The following table contains the elastic constant C13, elastic constant C11 and mean nearest-neighbour distance of 9 crystals of three elements. None of the values are measured. They were obtained from calculations with MACE-MPA-0 in MACE 0.3.16. The column for mean atomic mass comes from the chemical formula alone and not from the calculations.

| crystal | structure | mean atomic mass (u) | C13 (GPa) | C11 (GPa) | mean nearest-neighbour distance (Å) |
|---|---|---|---|---|---|
| TlBO3 | R-3c | 52.64 | 72.17 | 195.7 | 1.569 |
| ZrVC2 | R3m | 41.55 | 128.41 | 250.2 | 1.968 |
| TiFeO3 | R32 | 30.34 | 134.49 | 207.8 | 2.007 |
| YTiO3 | R-3c | 36.95 | 130.11 | 226.6 | 2.069 |
| Hf2CO | R-3m | 96.25 | 119.86 | 381.4 | 2.266 |
| ZnSiCl6 | R-3 | 38.27 | 18.74 | 33.6 | 2.284 |
| VNiSi4 | R-3m | 37.00 | 68.26 | 176.9 | 2.365 |
| Y2SeO2 | P-3m1 | 57.76 | 54.16 | 153.3 | 2.433 |
| CoAgAs4 | R-3m | 77.75 | 76.38 | 117.7 | 2.530 |

Crystals with a higher elastic constant C11 tend to have a higher elastic constant C13 as well, although the relation is not strict. A case that does not fit is that of Hf2CO and TiFeO3. The elastic constant C11 is 381.4 GPa for Hf2CO and 207.8 GPa for TiFeO3, and the elastic constant C13 is 119.86 GPa and 134.49 GPa, so the crystal with the higher elastic constant C11 here has the lower elastic constant C13. Of all the entries, ZnSiCl6 shows the lowest elastic constant C13 and TiFeO3 the highest, with values of 18.74 GPa and 134.49 GPa respectively.